# Sheets that contain sulfur: ionisation energy and mean nearest-neighbour distance

Listed below are 15 sheets that contain sulfur with their ionisation energy and mean nearest-neighbour distance, as obtained from r2SCAN+D3(BJ) calculations in GPAW.

| crystal | form | ionisation energy (eV) | mean nearest-neighbour distance (Å) |
|---|---|---|---|
| Mo2Se3S | 2 layers | 5.1 | 2.4626 |
| Hf2TeSeS2 | single layer | 5.2 | 2.6177 |
| Bi2Te2S | parallel, Te over S | 5.4 | 3.0134 |
| MoS2 | 3 layers | 5.5 | 2.4012 |
| SiS2 | 4 layers | 5.9 | 2.1503 |
| GeS2 | 2 layers | 5.9 | 2.2359 |
| GaInSeS | 2 layers | 6.0 | 2.4913 |
| TiS2 | 3 layers | 6.1 | 2.4181 |
| As2S3 | 2 layers | 6.1 | 2.2657 |
| GeSnSe2S2 | single layer | 6.1 | 2.5114 |
| Sn2Se3S | single layer | 6.3 | 2.6421 |
| InS | 2 layers | 6.4 | 2.5186 |
| GaInS2 | 2 layers | 6.5 | 2.4316 |
| Hf3TiS8 | single layer | 6.6 | 2.4951 |
| SnS2 | 2 layers | 7.1 | 2.5680 |

Across the table, the ionisation energy ranges from 5.1 eV for Mo2Se3S to 7.1 eV for SnS2. The data give no consistent trend of ionisation energy with mean nearest-neighbour distance. Mo2Se3S and Hf3TiS8 have nearly the same mean nearest-neighbour distance (2.4626 Å and 2.4951 Å), but their ionisation energy differs clearly: 5.1 eV and 6.6 eV. Splitting the table into the 3 crystals that contain tin and the rest gives a mean ionisation energy of 6.5 eV for the first group and 5.9 eV for the second.